For 10 boron vacancies, the defect formation energy and density of states near the Fermi level were calculated with r2SCAN in GPAW 26.7.0. The values are collected in the following table.

| crystal | crystal structure | defect | defect formation energy (eV) | DOS within 0.4 eV of the Fermi level (states/eV per atom) |
|---|---|---|---|---|
| YB6 | Pm-3m | B vacancy, cell of 27 atoms | 2.4 | 0.140 |
| MgAlB4 | Immm | B vacancy, cell of 23 atoms | 2.6 | 0.143 |
| Ga3BAs4 | P3m1 | B vacancy, cell of 31 atoms | 0.7 | 0.162 |
| OsB2 | Pmmn | B vacancy, cell of 23 atoms | 1.1 | 0.174 |
| MgHfB4 | Pmmm | B vacancy (site 1 of 2), cell of 23 atoms | 2.9 | 0.217 |
| ZrB2 | P6/mmm | B vacancy, cell of 23 atoms | 3.9 | 0.250 |
| RuReB4 | P-6m2 | B vacancy (site 1 of 2), cell of 23 atoms | 2.4 | 0.270 |
| NaPt3B | P6/mmm | B vacancy, cell of 29 atoms | 1.8 | 0.334 |
| MoB2 | R-3m | B vacancy (site 1 of 2), cell of 23 atoms | 2.1 | 0.337 |
| W2B | I4/mcm | B vacancy, cell of 23 atoms | 1.1 | 0.495 |

The defect formation energy ranges from 0.7 eV for the B vacancy in Ga3BAs4 to 3.9 eV for the B vacancy in ZrB2. Knowing the density of states near the Fermi level of a crystal in this table gives no clear indication of its defect formation energy.